## Calculated values of minimum direct gaps for crystals that contain sodium

The following table reports calculated minimum direct gaps for 9 crystals that contain sodium, obtained with PBE+D3(BJ) in CP2K. Prior to these calculations, the crystal structures were relaxed with PBE. The mean atomic mass listed in the table is not a calculated quantity but follows directly from the chemical formula. It should be kept in mind that such calculations do not establish whether every one of these crystals can be synthesised, and several exist only on paper.

```
crystal     structure  mean atomic mass (u)  minimum direct gap (eV)
Na3Li3Bi2       P-6m2                    63                    0.197
NaAuCl2          P3m1                    73                    0.255
Na4CuAuP2        C2/m                    52                    0.473
NaLiCu2O4         P-1                    28                    0.934
Na6MgO4        P6_3mc                    21                    1.989
Na7AgB4O10         P1                    21                    2.725
Na4AgCl5         Immm                    38                    3.012
KNa7B4O10          P1                    18                    3.676
Na7LiB4O10         P1                    17                    3.724
```

The minimum direct gap ranges from 0.197 eV for Na3Li3Bi2 to 3.724 eV for Na7LiB4O10. In general, the mean atomic mass decreases as the minimum direct gap increases, so that a larger minimum direct gap mostly goes with a lower mean atomic mass.

Comparing Na4AgCl5 and Na6MgO4 shows a deviation from this behaviour, since Na4AgCl5 combines a larger minimum direct gap (3.012 eV against 1.989 eV) with a mean atomic mass that is higher (38 u against 21 u). A mean minimum direct gap of 3.375 eV is found for the 3 crystals that contain boron, and one of 1.143 eV for all others.